The table below gives the mean nearest-neighbour distance, lattice parameter c, heat capacity at 300 K and density of states near the Fermi level of 7 crystals of space group Pmmm. All values were obtained from PBEsol calculations carried out in VASP 6.6.1.

```
crystal  mean nearest-neighbour distance (Å)   c (Å)  isobaric heat capacity at 300 K (J/(K·mol of atoms))  DOS within 0.2 eV of the Fermi level (states/eV per atom)
TiTaAl2                                 2.79  5.6009                                                    23                                                       0.65
MgScB4                                  2.01  5.3183                                                    16                                                       0.20
MgTiB4                                  1.96  5.2755                                                    16                                                       0.31
TaNbW2                                  2.77  4.5456                                                    24                                                       0.68
TaW2Mo                                  2.74  4.5049                                                    24                                                       0.41
ZrTa3C4                                 2.23  6.3650                                                    19                                                       0.32
TiTaCu2                                 2.67  5.3837                                                    25                                                       0.93
```

A higher density of states near the Fermi level is, on the whole, accompanied by a higher heat capacity at 300 K. TiTaAl2 and TaW2Mo depart from this pattern: with 0.65 states/eV per atom against 0.41 states/eV per atom, TiTaAl2 has the higher density of states near the Fermi level, yet its heat capacity at 300 K of 23 J/(K·mol of atoms) is lower than the 24 J/(K·mol of atoms) found for TaW2Mo.